This table covers 6 crystals of space group P-31m that contain oxygen. Their lattice parameter c, heat capacity at 300 K and volume per atom were calculated with PET-OMAD-S using UPET 0.3.1.

```
crystal   c (Å)  isobaric heat capacity at 300 K (J/(K·mol of atoms))  volume per atom (Å³)
HgAs2O6  4.9811                                                  18.3                 11.70
SrAs2O6  5.4292                                                  18.0                 12.72
PbAs2O6  5.4819                                                  18.4                 12.96
Ta2PbO6  5.2852                                                  19.6                 14.38
SrSb2O6  5.3668                                                  19.1                 14.56
PbSb2O6  5.3671                                                  19.4                 14.74
```

In this set the heat capacity at 300 K is highest for Ta2PbO6 (19.6 J/(K·mol of atoms)) and lowest for SrAs2O6 (18.0 J/(K·mol of atoms)). The heat capacity at 300 K and the volume per atom mostly rise together in this table. Compared with SrAs2O6, HgAs2O6 has a higher heat capacity at 300 K, 18.3 J/(K·mol of atoms) against 18.0 J/(K·mol of atoms). Even so, its volume per atom of 11.70 Å³ is smaller than that of SrAs2O6, 12.72 Å³.